Density of states near the Fermi level and work function of films with (100) faces that contain aluminium

The following table holds calculated density of states near the Fermi level and work function for 15 films with (100) faces that contain aluminium. VASP 6.6.1 was used with r2SCAN for all of them. The atomic positions and cells had already been relaxed with PBE.

| crystal | crystal structure | film | DOS within 0.2 eV of the Fermi level (states/eV per atom) | work function (eV) |
|---|---|---|---|---|
| Y3Al2(100) | P4_2/mnm | 8.2 Å | 1.089 | 3.286 |
| ZrAl3(100) | I4/mmm | 4.0 Å | 0.954 | 4.002 |
| LaAl3Au(100) | I4mm | 8.8 Å | 0.576 | 4.081 |
| Al2CuAg(100) | Imm2 | 5.8 Å | 0.272 | 4.133 |
| Al5Ni(100) | C2/m | 6.7 Å | 0.459 | 4.159 |
| AlSb(100) | I-4m2 | 13.7 Å | 0.372 | 4.192 |
| TiAl2(100) | Cmmm | 11.8 Å | 0.568 | 4.247 |
| AlPd4Si3(100) | – | 11 Å, Al at the surface | 0.441 | 4.292 |
| Al2Cu(100) | C2/m | 13.4 Å | 0.328 | 4.297 |
| VAl3(100) | I4/mmm | 9.4 Å | 0.592 | 4.415 |
| AlCoCu(100) | I4mm | 5.7 Å | 0.914 | 4.441 |
| Al2InAg3(100) | – | 7 Å, Al at the surface | 0.308 | 4.476 |
| TiAl4(100) | – | 11 Å, Al at the surface | 0.481 | 4.519 |
| Al2CoCuRu2(100) | Cmmm | 4.1 Å | 0.735 | 4.530 |
| AlCu3(100) | Pmmn | 6.4 Å | 0.417 | 4.811 |

The highest density of states near the Fermi level in the table belongs to Y3Al2(100), at 1.089 states/eV per atom. The lowest belongs to Al2CuAg(100), at 0.272 states/eV per atom. For these crystals, knowing the work function does not help to guess the density of states near the Fermi level.